Table of minimum direct gap and formation energy for a set of crystals that contain lead

This report covers 18 crystals that contain lead. Their minimum direct gap and formation energy were obtained from PBE calculations carried out in CP2K and are given in the following table.

| crystal | structure | minimum direct gap (eV) | formation energy (eV/atom) |
|---|---|---|---|
| Zn3PbTe2Se2 | R3m | 0.16 | -0.358 |
| Pb4Se3S | Pm-3m | 0.17 | -0.544 |
| Pb4SeS3 | Cmmm | 0.41 | -0.556 |
| Pb3TeSeS | P3m1 | 0.43 | -0.543 |
| Pb5TeS4 | C2/m | 0.47 | -0.526 |
| PbSnS3 | R3m | 0.70 | -0.293 |
| CdPbTeS | R3m | 0.76 | -0.408 |
| MgPbS2 | R3m | 1.36 | -0.835 |
| Ba3Ti2PbO9 | Amm2 | 1.78 | -2.592 |
| NbAlPb2O6 | Pmm2 | 1.79 | -2.076 |
| ZrHfPb2O6 | I4/m | 2.28 | -2.545 |
| HfPbO3 | P4mm | 2.58 | -2.620 |
| HfTiPb2O6 | I4mm | 2.61 | -2.449 |
| K2Si2Pb2O7 | P-3 | 3.24 | -2.142 |
| SrZrHfPbO6 | Pm | 3.40 | -2.940 |
| Ba2Zr3PbO9 | P4/mmm | 3.40 | -3.013 |
| WPbO4 | I4_1/amd | 3.81 | -1.935 |
| CsTlPb2F6 | R3 | 3.93 | -2.312 |

The values of formation energy are bounded by those of PbSnS3 and Ba2Zr3PbO9, at -0.293 eV/atom and -3.013 eV/atom respectively. A larger minimum direct gap is, for the most part, accompanied by a lower formation energy. WPbO4 and Ba3Ti2PbO9 form an exception: the larger minimum direct gap belongs to WPbO4 (3.81 eV, compared with 1.78 eV), whereas its formation energy (-1.935 eV/atom) is higher than that of Ba3Ti2PbO9 (-2.592 eV/atom).